### Data for crystals of the CsCl type: lattice parameters a

This table contains calculated lattice parameters a for 12 crystals of the CsCl type. Method: PBEsol+D4. Code: VASP. Mean atomic mass: computed from the formula, independent of the calculations.

| crystal | mean atomic mass (u) | a (Å) |
|---|---|---|
| AlFe | 41.4 | 2.83 |
| YCu | 76.2 | 3.40 |
| TaTe | 154.3 | 3.36 |
| PbS | 119.6 | 3.55 |
| PbTe | 167.4 | 3.88 |
| AlRu | 64.0 | 2.96 |
| TaN | 97.5 | 2.72 |
| AlRh | 64.9 | 2.95 |
| SiO | 22.0 | 2.76 |
| PbSe | 143.1 | 3.67 |
| InPd | 110.6 | 3.23 |
| WS | 108.0 | 2.97 |

- Of the crystals listed, PbTe has the largest lattice parameter a (3.88 Å) and TaN the smallest (2.72 Å).
- A higher mean atomic mass mostly goes with a larger lattice parameter a in these crystals.
- The trend does not hold for TaN relative to AlRu: mean atomic mass 97.5 u against 64.0 u, lattice parameter a 2.72 Å against 2.96 Å. The crystal with the higher mean atomic mass thus has the smaller lattice parameter a.
- Replacing one element by the next heavier member of its group raises the lattice parameter a each time (PbS 3.55 Å, PbSe 3.67 Å, PbTe 3.88 Å).